# Calculated band gap, electron affinity, surface energy and ionisation energy, films that contain arsenic

For 9 films that contain arsenic, the band gap, electron affinity, surface energy and ionisation energy were calculated with PBE using SIESTA. The results are tabulated below.

```
crystal	crystal structure	film	band gap (eV)	electron affinity (eV)	surface energy (J/m²)	ionisation energy (eV)
Ga3AsPN(11-20)	P3m1	3.7 Å	2.219	3.25	0.286	5.5
Ga3In2As5(100)	Imm2	4.2 Å	1.640	3.44	0.423	5.1
AlIn2SbAs2(11-20)	P3m1	4.4 Å	1.631	3.44	0.356	5.1
Al2GaAs3(100)	I-4m2	8.0 Å	1.201	3.91	0.699	5.1
Ga2SbAs(11-20)	P3m1	8.4 Å	1.181	3.66	0.387	4.8
AlGa2SbAs2(100)	Imm2	4.2 Å	1.158	3.73	0.468	4.9
Ga3AsP2(010)	Imm2	17.8 Å	0.999	3.95	0.779	5.0
Ga3SbAs2(11-20)	P3m1	10.4 Å	0.782	3.87	0.495	4.6
Al3Ga2As5(100)	Imm2	6.1 Å	0.356	4.77	0.740	5.1
```

A larger band gap tended to go with a smaller electron affinity in this table. Against this tendency, the electron affinity of Al2GaAs3(100) (3.91 eV) was larger than that of AlGa2SbAs2(100) (3.73 eV), even though Al2GaAs3(100) had the larger band gap (1.201 eV against 1.158 eV). Ga3AsPN(11-20) came out with the largest band gap (2.219 eV), while Al3Ga2As5(100) had the smallest band gap (0.356 eV).